# Band gap on the k-point mesh and maximum atomic spin moment of crystals of three elements

This entry collects band gap on the k-point mesh and maximum atomic spin moment of 6 crystals of three elements. We calculated everything with r2SCAN, using VASP 6.6.1. The structures used here were relaxed with PBE+U first. A gap below 0.1 eV counts as zero.

```
crystal             gap on the k-point mesh (eV)  max. spin moment of an atom (μB)
MnCo4O5 (P3m1)                              0.12                               4.4
Cr4Sb2O11 (C2/m)                            0.00                               2.3
Mn3CdO7 (R-3)                               1.84                               2.9
Tl6CoO4 (P4_2/nmc)                          0.00                               2.6
Co2NiO4 (Imma)                              0.00                               2.5
FeAgF4 (P2_1/c)                             1.09                               4.2
```

MnCo4O5 comes out with the largest maximum atomic spin moment, 4.4 μB. The smallest maximum atomic spin moment belongs to Cr4Sb2O11, at 2.3 μB. In most cases the crystal with the larger band gap on the k-point mesh also has the larger maximum atomic spin moment. Mn3CdO7 and MnCo4O5 don't fit this. The band gap on the k-point mesh of Mn3CdO7 is larger (1.84 eV vs. 0.12 eV), but its maximum atomic spin moment of 2.9 μB is smaller than the 4.4 μB of MnCo4O5.